### Crystals that contain tellurium: computed volume per atom, density and formation energy

We calculated the volume per atom, density and formation energy of 9 crystals that contain tellurium. The method was PBEsol, and the program was VASP. The results are in the table. We did not calculate the mean atomic mass. We read it off the chemical formula.

```
crystal             volume per atom (Å³)  density (g/cm³)  formation energy (eV/atom)  mean atomic mass (u)
Hg6Te5Se (Cmmm)                   26.463             10.0                       −0.07                160.04
Pb3TeSe2 (Immm)                   30.092              8.3                       −0.47                151.19
TaFeTe2O2 (Cmmm)                  17.405              8.3                       −1.04                 87.33
Hg2TeSe (Pmc2_1)                  31.768              7.9                       −0.16                151.94
Hg4TeSeS2 (Cm)                    28.550              7.8                       −0.15                134.13
VTe2 (CdI2 type)                  23.648              7.2                       −0.32                102.05
ZnCd2Hg2Te5 (Imm2)                33.058              6.7                       −0.28                132.94
Sn2Sb2Te5 (Cm)                    32.283              6.4                       −0.15                124.33
Cd2PbTe2Se (Imm2)                 35.734              5.9                       −0.32                127.70
```

A higher density generally went with a smaller volume per atom. This was a tendency, not a strict rule. An exception appeared with Pb3TeSe2. Its density of 8.3 g/cm³ exceeded the 7.2 g/cm³ of VTe2. Its volume per atom of 30.092 Å³ was nonetheless larger than that of VTe2, which was 23.648 Å³. Heavier atoms made Pb3TeSe2 the denser crystal. Their mean mass was 151.19 u, against 102.05 u for VTe2. The larger volume per atom of Pb3TeSe2 did not outweigh this. Density is mean atomic mass over volume per atom. The volume per atom ranged from 17.405 Å³ for TaFeTe2O2 to 35.734 Å³ for Cd2PbTe2Se.